**Calculated volume per atom and Fermi velocity of crystals of space group P-6m2**

The volume per atom and Fermi velocity of 9 crystals of space group P-6m2 were calculated with PBEsol by means of VASP 6.6.1. The values are reported in the table below. The column of mean atomic masses is derived from the formulae and does not depend on the calculations.

| crystal | volume per atom (Å³) | mean atomic mass (u) | mean Fermi velocity (×10⁵ m/s) |
|---|---|---|---|
| Ni2BiSb | 17.85 | 112.0 | 6.07 |
| LaZnGa | 22.33 | 91.3 | 3.23 |
| Ni2AsBr | 15.74 | 68.1 | 3.33 |
| GaIr2Sb | 17.71 | 144.0 | 7.59 |
| Nb2SeS | 16.17 | 74.2 | 4.67 |
| ZnFeO2 | 11.39 | 38.3 | 1.73 |
| Nb2AsP | 16.32 | 72.9 | 3.14 |
| InBiS2 | 27.86 | 97.0 | 3.96 |
| Mn3Pd | 11.53 | 67.8 | 2.44 |

The values of the volume per atom extend from 11.39 Å³, obtained for ZnFeO2, up to 27.86 Å³, obtained for InBiS2. The mean atomic mass and the volume per atom are broadly related in the same sense, a higher mean atomic mass usually going with a larger volume per atom. An exception is provided by GaIr2Sb and LaZnGa. The mean atomic mass is higher for GaIr2Sb, at 144.0 u compared with 91.3 u, yet the volume per atom of GaIr2Sb is smaller, at 17.71 Å³ compared with 22.33 Å³.